## Table of density and volume per atom for crystals that contain calcium

Listed here are 13 crystals that contain calcium with their density and volume per atom. These are calculated values, obtained with PBE in VASP 6.6.1, not measurements. The mean atomic mass is not a result of the calculations. It follows directly from the chemical formula.

| crystal | structure | density (g/cm³) | mean atomic mass (u) | volume per atom (Å³) |
|---|---|---|---|---|
| CaSiN | P4/mmm | 1.720 | 27 | 26.4 |
| CaBe | NiAs type | 1.796 | 25 | 22.7 |
| Ca4SiSe2 | I-42m | 2.046 | 49 | 40.1 |
| CaMg6V | Amm2 | 2.063 | 30 | 23.8 |
| CaMgB5 | P4/mmm | 2.401 | 17 | 11.7 |
| Ca2Se | F-43m | 2.517 | 53 | 35.0 |
| BaCaBr4 | P4/mmm | 2.523 | 83 | 54.5 |
| Ca3Tc | Cu3Au type | 3.297 | 54 | 27.4 |
| CaIn3O | Pm-3m | 3.317 | 80 | 40.1 |
| CaGaF3 | P4/nmm | 3.414 | 33 | 16.2 |
| CaGe4N | P-6m2 | 4.980 | 57 | 19.1 |
| CaHfO | P4/mmm | 7.177 | 78 | 18.1 |
| CaNdAu3 | P4mm | 8.971 | 155 | 28.7 |

- Broadly, the mean atomic mass follows the density: a higher density mostly goes with a higher mean atomic mass.
- Compare CaGaF3 with BaCaBr4: the density of CaGaF3 is higher (3.414 g/cm³ against 2.523 g/cm³), while its mean atomic mass is lower (33 u against 83 u). This runs against the tendency.
- For BaCaBr4, the heavier atoms would by themselves give a higher density than for CaGaF3. Its atoms, however, take up more room (54.5 Å³ per atom against 16.2 Å³), and this is what makes BaCaBr4 the less dense of the two.
- Comparing CaMgB5 with CaSiN gives one more exception: CaMgB5 has a higher density, 2.401 g/cm³ against 1.720 g/cm³, yet a lower mean atomic mass, 17 u against 27 u.
- CaSiN has heavier atoms than CaMgB5 and is still less dense. The larger volume per atom of CaSiN, 26.4 Å³ compared with 11.7 Å³, accounts for this, since density is mean atomic mass divided by volume per atom.
- Of the crystals listed, CaNdAu3 has the highest density, at 8.971 g/cm³, and CaSiN has the lowest density, at 1.720 g/cm³.